# Electron affinity, minimum direct gap and ionisation energy for a set of films that contain mercury

Calculations with WC in GPAW 26.7.0 supply the electron affinity, minimum direct gap and ionisation energy of 9 films that contain mercury, and these values make up the table below. Before these calculations, the structures were relaxed with a different method, PBEsol.

<table>
<tr><th>crystal</th><th>crystal structure</th><th>film</th><th>electron affinity (eV)</th><th>minimum direct gap (eV)</th><th>ionisation energy (eV)</th></tr>
<tr><td>HgCdTe2(11-20)</td><td>R3m</td><td>4.6 Å</td><td>3.31</td><td>1.801</td><td>5.108</td></tr>
<tr><td>Mg3HgTe2S2(11-20)</td><td>P3m1</td><td>8.6 Å</td><td>3.71</td><td>1.838</td><td>5.544</td></tr>
<tr><td>Mg2ZnHg2Te5(010)</td><td>Cm</td><td>9.0 Å</td><td>3.88</td><td>1.457</td><td>5.333</td></tr>
<tr><td>Ga2HgSe2(010)</td><td>–</td><td>9 Å, Se at the surface</td><td>4.17</td><td>0.813</td><td>4.979</td></tr>
<tr><td>Ga10Hg5Te4Se6(010)</td><td>–</td><td>9 Å, Te at the surface</td><td>4.21</td><td>0.512</td><td>4.723</td></tr>
<tr><td>Hg2TeSe(110)</td><td>–</td><td>9 Å, Te at the surface</td><td>4.32</td><td>0.479</td><td>4.801</td></tr>
<tr><td>MgCd2HgSe4(010)</td><td>Cm</td><td>10.7 Å</td><td>4.45</td><td>1.261</td><td>5.710</td></tr>
<tr><td>HgSe(110)</td><td>–</td><td>9 Å, Se at the surface</td><td>4.73</td><td>0.563</td><td>5.291</td></tr>
<tr><td>Hg2SeS(110)</td><td>–</td><td>9 Å, S at the surface</td><td>4.94</td><td>0.579</td><td>5.519</td></tr>
</table>

On the whole, crystals with a larger electron affinity have a smaller minimum direct gap. The tendency does not hold in every case. Compare Hg2SeS(110) and Hg2TeSe(110): the former has the larger electron affinity (4.94 eV against 4.32 eV), but its minimum direct gap is larger (0.579 eV against 0.479 eV). The tendency also fails for MgCd2HgSe4(010) compared with Ga10Hg5Te4Se6(010). The electron affinity of MgCd2HgSe4(010) is larger, 4.45 eV as opposed to 4.21 eV, yet MgCd2HgSe4(010) has the larger minimum direct gap, 1.261 eV as against 0.512 eV. Averaged over the 6 crystals that contain selenium, the minimum direct gap is 0.701 eV. For the remaining crystals the mean is 1.699 eV.